For 10 films with (100) faces, the work function and density of states near the Fermi level were calculated with HSE06, using the unnamed plane-wave code. The results are given in the following table. The crystal structures had been relaxed beforehand with a different method, r2SCAN.

| crystal | crystal structure | film | work function (eV) | DOS within 0.2 eV of the Fermi level (states/eV per atom) |
|---|---|---|---|---|
| Sr2AlO4(100) | I4/mmm | 9.4 Å | 5.5 | 0.571 |
| TiAu4(100) | I4/m | 9.7 Å | 5.0 | 0.504 |
| GaNi7P2(100) | I4/mmm | 3.6 Å | 4.9 | 0.348 |
| RuSn2(100) | I4/mcm | 9.5 Å | 4.3 | 0.561 |
| Zr2TaGe2(100) | P4/mbm | 3.5 Å | 4.0 | 0.865 |
| LaCuAuGe2(100) | I-4m2 | 10.7 Å | 4.0 | 0.290 |
| Ti2In5(100) | P4/mbm | 9.9 Å | 3.9 | 0.586 |
| Nb8Au(100) | I4/mmm | 14.5 Å | 3.7 | 0.824 |
| V2In(100) | I4/mmm | 7.9 Å | 3.4 | 0.619 |
| Ba2CuO3(100) | Immm | 7.5 Å | 2.0 | 0.216 |

The density of states near the Fermi level does not follow the work function in any evident way here. The work function ranges from 2.0 eV for Ba2CuO3(100) to 5.5 eV for Sr2AlO4(100).